We calculate the gap between filled and empty levels, distance to the site's neighbours, maximum atomic spin moment and change in volume per atom of 9 point defects in crystals that contain oxygen with PBE in VASP 6.6.1, and the following table reports the results.

```
crystal   crystal structure                      defect  gap between filled and empty levels (eV)  mean distance to neighbours (Å)  max. spin moment of an atom (μB)  change in volume (%)
Si2N2O               Cmc2_1  Cl-doped, cell of 30 atoms                                     0.319                            2.222                              0.16                 3.728
ZrHfO4                P-4m2  Sb-doped, cell of 24 atoms                                     0.243                            2.103                              0.24                 1.244
LaClO                P4/nmm  Te-doped, cell of 24 atoms                                     0.000                            3.667                              0.38                 5.339
MgZn3O4                Pmm2   N-doped, cell of 32 atoms                                     0.078                            1.995                              0.41                 0.267
Mg3ZnO4                C2/m                     12.5% N                                     0.000                            2.145                              0.41                 1.313
TiO2               I4_1/amd   N-doped, cell of 30 atoms                                     0.719                            2.006                              0.47                 0.416
ScGaO3                  R3c                     16.7% N                                     0.541                            2.156                              0.53                 2.963
MgZnO2                 P3m1  Ni-doped, cell of 36 atoms                                     0.000                            1.995                              1.54                -0.238
Li2VAlO4               P2/m  Sn-doped, cell of 32 atoms                                     0.000                            2.091                              2.00                 4.826
```

Knowing the maximum atomic spin moment of a crystal in this table tells little about its gap between filled and empty levels. A mean gap between filled and empty levels of 0.026 eV characterizes the 3 crystals that contain zinc, compared with 0.304 eV for the others.